## Calculated degree of spin polarisation near the Fermi level, density of states near the Fermi level and maximum atomic spin moment of crystals of space group Pmm2

We calculated the degree of spin polarisation near the Fermi level, density of states near the Fermi level and maximum atomic spin moment of 8 crystals of space group Pmm2 with rSCAN in VASP and give the results in the table. All structures used here come from an earlier relaxation with PBEsol. Mean atomic masses are given for comparison. They follow from the formula and are not an output of the calculations.

```
crystal,degree of spin polarisation (%),DOS within 0.2 eV of the Fermi level (states/eV per atom),max. spin moment of an atom (μB),mean atomic mass (u)
LiMn2InO4,77.4,0.064,4.50,37
CoRu3,1.9,0.930,1.17,91
MnFeCo2Ni4,53.0,0.639,3.38,58
Fe2Sb2P3Cl3,38.7,0.500,3.25,55
AlCoCu4Ag2,49.6,0.483,1.95,69
CoCu3,41.7,0.481,1.88,62
TiSiSnC,34.4,0.418,1.05,52
Zr2HfVN4,16.0,0.339,1.98,58
```

The degree of spin polarisation near the Fermi level ranges from 1.9 % for CoRu3 up to 77.4 % for LiMn2InO4. Sorting by maximum atomic spin moment roughly sorts by degree of spin polarisation near the Fermi level as well, in the same direction. One case against the tendency: Fe2Sb2P3Cl3 has a maximum atomic spin moment of 3.25 μB and AlCoCu4Ag2 one of 1.95 μB, but the degree of spin polarisation near the Fermi level of Fe2Sb2P3Cl3 (38.7 %) is lower than that of AlCoCu4Ag2 (49.6 %). Zr2HfVN4 and CoCu3 also go against the trend. Zr2HfVN4 has the larger maximum atomic spin moment (1.98 μB against 1.88 μB), yet its degree of spin polarisation near the Fermi level is lower (16.0 % against 41.7 %).